**Densities of states near the Fermi level of crystals of space group Pmma**

Below are 6 crystals of space group Pmma with their densities of states near the Fermi level. We computed them with TPSS, using VASP. The relaxed structures come from r2SCAN. Mean atomic masses come from the formulas, not from the calculations.

| crystal | mean atomic mass (u) | DOS within 0.2 eV of the Fermi level (states/eV per atom) |
|---|---|---|
| NbRh | 98 | 1.02 |
| VPt | 123 | 1.00 |
| NbIr | 143 | 0.99 |
| NbHg | 147 | 0.85 |
| NbCd | 103 | 0.79 |
| NbAg | 100 | 0.61 |

Sorted by density of states near the Fermi level, the crystals show no clear pattern in mean atomic mass. Of all crystals here, NbRh has the highest density of states near the Fermi level (1.02 states/eV per atom) and NbAg the lowest density of states near the Fermi level (0.61 states/eV per atom).